Point defects in crystals that contain phosphorus: calculated change in volume per atom and distance to the site's neighbours

I calculated change in volume per atom and distance to the site's neighbours for 20 point defects in crystals that contain phosphorus with LDA, using GPAW 26.7.0. The results are collected in the table below.

```
crystal	crystal structure	defect	change in volume (%)	mean distance to neighbours (Å)
GaIn3P4	P-43m	25% Te	10.823	2.819
Al2In2As3P	Pm	12.5% Pb	1.342	2.721
Mg2SnPCl3	P4/mmm	Si-doped, cell of 28 atoms	0.622	2.671
In2AsP	P-4m2	6.25% Pb	1.494	2.669
Al3As2P	Imm2	Te-doped, cell of 30 atoms	1.893	2.664
Ga3In3As5P	Pmm2	10% S	0.371	2.534
Al3In2AsP4	Imm2	25% Si	1.933	2.532
AlInSbP	Pm	25% Ge	-2.869	2.510
InP	zinc blende	Hg-doped, cell of 32 atoms	-0.277	2.504
Ga2AsP	P-4m2	12.5% Hg	2.136	2.490
GaAlP2	P3m1	In-doped, cell of 36 atoms	1.126	2.487
NbP	I4_1md	W-doped, cell of 36 atoms	-0.545	2.477
Ga4As3P	P-43m	S-doped, cell of 32 atoms	1.017	2.455
Ga3As2P	Imm2	S-doped, cell of 30 atoms	1.153	2.442
MgGeP2	I-42d	25% Ag	-1.521	2.433
AlP	zinc blende	Si-doped, cell of 32 atoms	0.799	2.402
Al3AsP2	I-4m2	Ti-doped, cell of 30 atoms	0.501	2.401
Ga6AsP5	Pm	8.33% Ge	0.452	2.380
SrIrP	P2_13	25% As	2.373	2.378
LiAlPI	R3m	25% Zn	1.346	2.335
```

The change in volume per atom and the distance to the site's neighbours do not appear to be related in any clear way here. I find the largest distance to the site's neighbours for GaIn3P4 with 25% Te (2.819 Å) and the smallest for LiAlPI with 25% Zn (2.335 Å).